Below are Poisson's ratio, shear modulus, longitudinal speed of sound and Debye temperature of 16 crystals that contain aluminium. All values were calculated with PET-MAD-S 1.6 using UPET.

<table>
<tr><th>crystal</th><th>structure</th><th>Poisson's ratio</th><th>shear modulus (GPa)</th><th>longitudinal speed of sound (km/s)</th><th>elastic Debye temperature (K)</th></tr>
<tr><td>Sc3AlN4</td><td>Pmmm</td><td>0.18</td><td>169.98</td><td>10.100</td><td>942.34</td></tr>
<tr><td>YAl4N5</td><td>R-3m</td><td>0.22</td><td>153.64</td><td>9.559</td><td>892.22</td></tr>
<tr><td>TiTaAl3Ag</td><td>Amm2</td><td>0.22</td><td>79.94</td><td>5.613</td><td>435.96</td></tr>
<tr><td>GaAlP2</td><td>Pmn2_1</td><td>0.25</td><td>48.72</td><td>6.723</td><td>469.98</td></tr>
<tr><td>Al5GaAs3P3</td><td>Cm</td><td>0.25</td><td>43.24</td><td>6.251</td><td>426.97</td></tr>
<tr><td>GaAlAs2</td><td>P3m1</td><td>0.25</td><td>40.07</td><td>5.197</td><td>348.56</td></tr>
<tr><td>Al2GaAs3</td><td>P3m1</td><td>0.25</td><td>39.99</td><td>5.345</td><td>358.33</td></tr>
<tr><td>Al4SbAs3</td><td>Amm2</td><td>0.26</td><td>35.76</td><td>5.338</td><td>347.22</td></tr>
<tr><td>Al2GaPN2</td><td>Cm</td><td>0.26</td><td>87.37</td><td>8.422</td><td>669.99</td></tr>
<tr><td>AlAs</td><td>wurtzite</td><td>0.26</td><td>39.75</td><td>5.758</td><td>382.30</td></tr>
<tr><td>Al5InAs5P</td><td>Pm</td><td>0.26</td><td>37.57</td><td>5.494</td><td>360.29</td></tr>
<tr><td>Al5In2SbAsP5</td><td>Cm</td><td>0.27</td><td>37.35</td><td>5.692</td><td>371.42</td></tr>
<tr><td>Al2In3Sb3As2</td><td>Imm2</td><td>0.29</td><td>25.84</td><td>4.121</td><td>241.31</td></tr>
<tr><td>AlCuBrN</td><td>I2_12_12_1</td><td>0.30</td><td>40.23</td><td>5.495</td><td>384.00</td></tr>
<tr><td>AlAg</td><td>P-6m2</td><td>0.39</td><td>20.53</td><td>4.177</td><td>230.49</td></tr>
<tr><td>Al3Ga3Ag2</td><td>P-4m2</td><td>0.43</td><td>12.27</td><td>3.942</td><td>184.62</td></tr>
</table>

- A higher longitudinal speed of sound tends to go with a higher Debye temperature in this set.
- Counterexample: AlAs, longitudinal speed of sound 5.758 km/s, Debye temperature 382.30 K, against TiTaAl3Ag, longitudinal speed of sound 5.613 km/s, Debye temperature 435.96 K. The longitudinal speed of sound is higher for AlAs, the Debye temperature lower.
- Al5In2SbAsP5 and AlCuBrN also go against the tendency. The longitudinal speed of sound of Al5In2SbAsP5 is higher, 5.692 km/s compared with 5.495 km/s, while the Debye temperature of Al5In2SbAsP5 is lower, 371.42 K compared with 384.00 K for AlCuBrN.
- The Debye temperature is highest for Sc3AlN4 at 942.34 K and lowest for Al3Ga3Ag2 at 184.62 K.